We ran SevenNet-0 calculations in SevenNet for 8 crystals with the cubic perovskite structure that contain chlorine. The table shows the resulting volume per atom and density. The mean atomic mass is taken from the formula. It is not a result of the calculations.

| crystal | volume per atom (Å³) | mean atomic mass (u) | density (g/cm³) |
|---|---|---|---|
| CsGaCl3 | 28.4 | 61.80 | 3.608 |
| RbCdCl3 | 29.6 | 60.85 | 3.408 |
| CsCdCl3 | 30.5 | 70.33 | 3.832 |
| CsTlCl3 | 34.9 | 88.73 | 4.227 |
| RbSnCl3 | 35.0 | 62.11 | 2.949 |
| RbEuCl3 | 35.9 | 68.76 | 3.178 |
| RbPbCl3 | 37.3 | 79.80 | 3.552 |
| CsPbCl3 | 37.8 | 89.29 | 3.918 |

Compare the volume per atom and mean atomic mass columns. Mostly, where the volume per atom is larger, the mean atomic mass is higher too. Take RbSnCl3 and CsCdCl3. The volume per atom of RbSnCl3 is larger (35.0 Å³ vs. 30.5 Å³), but its mean atomic mass is lower (62.11 u vs. 70.33 u). This goes against the trend.